Crystals that contain tungsten: calculated density and mean nearest-neighbour distance

For 15 crystals that contain tungsten we calculated the density and mean nearest-neighbour distance with WC, using SIESTA 5.4.2. The results are collected in the table below. Do not count the mean atomic mass among the computed results. It is fixed by the formula.

| crystal | mean atomic mass (u) | density (g/cm³) | mean nearest-neighbour distance (Å) |
|---|---|---|---|
| WMoO6 (Amm2) | 46.97 | 5.6 | 1.806 |
| WO3 (P4/ncc) | 57.96 | 7.2 | 1.839 |
| NaWH3O (P-1) | 37.64 | 6.0 | 1.896 |
| MnWO4 (P2/c) | 50.46 | 7.4 | 1.897 |
| VRu2WO8 (Cmmm) | 47.08 | 7.5 | 1.929 |
| Zr2VWO8 (Cmmm) | 45.44 | 6.4 | 1.979 |
| HfWO4 (Pmn2_1) | 71.05 | 10.0 | 2.006 |
| WMo7N8 (P3m1) | 60.47 | 10.1 | 2.145 |
| WN (WC type) | 98.92 | 16.1 | 2.192 |
| Ta5WC6 (Cmmm) | 96.72 | 14.8 | 2.210 |
| WS3 (P6/mmm) | 70.00 | 4.3 | 2.323 |
| WSi2 (fluorite) | 80.00 | 7.9 | 2.538 |
| W3Si5Ge (Fmm2) | 84.95 | 10.2 | 2.604 |
| Al5W (R32) | 53.12 | 5.8 | 2.722 |
| WSb2 (Pnnm) | 142.45 | 10.3 | 2.754 |

Of the crystals listed, WN has the highest density (16.1 g/cm³) and WS3 has the lowest density (4.3 g/cm³). The table shows a positive tendency between mean atomic mass and density. A higher mean atomic mass mostly comes with a higher density.

When WS3 and VRu2WO8 are compared, the tendency is reversed: WS3 has the higher mean atomic mass, 70.00 u against 47.08 u, yet its density is lower, 4.3 g/cm³ against 7.5 g/cm³. WS3 is the less dense of the two even though its atoms are heavier. The reason is that they take up more room: the volume per atom is 27.2 Å³ for WS3 against 10.4 Å³ for VRu2WO8. Density is mean atomic mass divided by volume per atom, so the extra volume more than cancels the extra mass. Compare HfWO4 (mean atomic mass 71.05 u) with WS3 (mean atomic mass 70.00 u). The mean atomic mass is nearly the same, yet the density is 10.0 g/cm³ in one case and 4.3 g/cm³ in the other.